Calculated maximum gap near the Fermi level and substitution energy of point defects in crystals that contain cadmium

We begin with a table of 12 point defects in crystals that contain cadmium. It shows the maximum gap near the Fermi level and substitution energy of each crystal, calculated in VASP with PBEsol.

| crystal | crystal structure | defect | max. gap near the Fermi level (eV) | substitution energy (eV) |
|---|---|---|---|---|
| MgZnCdO3 | Cm | Br-doped, cell of 24 atoms | 0.617 | 2.87 |
| Cd3SeS2 | Cm | As-doped, cell of 36 atoms | 0.532 | 2.09 |
| CdHgSeS | R3m | Bi-doped, cell of 28 atoms | 0.230 | 1.53 |
| CdS2 | Pa-3 | Sb-doped, cell of 24 atoms | 0.656 | 1.30 |
| MgCdS2 | P3m1 | Te-doped, cell of 36 atoms | 1.812 | 1.21 |
| Mg2Cd3Te5 | R3m | Li-doped, cell of 30 atoms | 1.124 | 0.91 |
| CdCu2SiS4 | Pmn2_1 | Ga-doped, cell of 32 atoms | 1.123 | 0.43 |
| Na2Cd3S4 | P-43m | Mg-doped, cell of 36 atoms | 1.280 | 0.03 |
| TiCd2SnO6 | R3 | In-doped, cell of 40 atoms | 1.984 | −0.06 |
| CdS | zinc blende | Be-doped, cell of 32 atoms | 1.152 | −0.55 |
| TiCdCl6 | – | Hf-doped, sheet, cell of 32 atoms | 2.076 | −1.56 |
| ZrCdN2 | R-3m | O-doped, cell of 28 atoms | 1.761 | −2.07 |

Of the crystals in the table, Br-doped MgZnCdO3 has the highest substitution energy, 2.87 eV, and O-doped ZrCdN2 has the lowest, −2.07 eV. The table suggests an inverse connection between substitution energy and maximum gap near the Fermi level. Crystals with a higher substitution energy usually show a smaller maximum gap near the Fermi level. Not every crystal fits this picture. For Te-doped MgCdS2 the substitution energy is 1.21 eV, which is higher than the −0.55 eV of Be-doped CdS, but for Be-doped CdS the maximum gap near the Fermi level is 1.152 eV, and that of Te-doped MgCdS2, 1.812 eV, is larger. It is useful to divide the table into two groups. For the 3 crystals that contain magnesium, the mean substitution energy is 1.66 eV. For the other crystals it is 0.13 eV.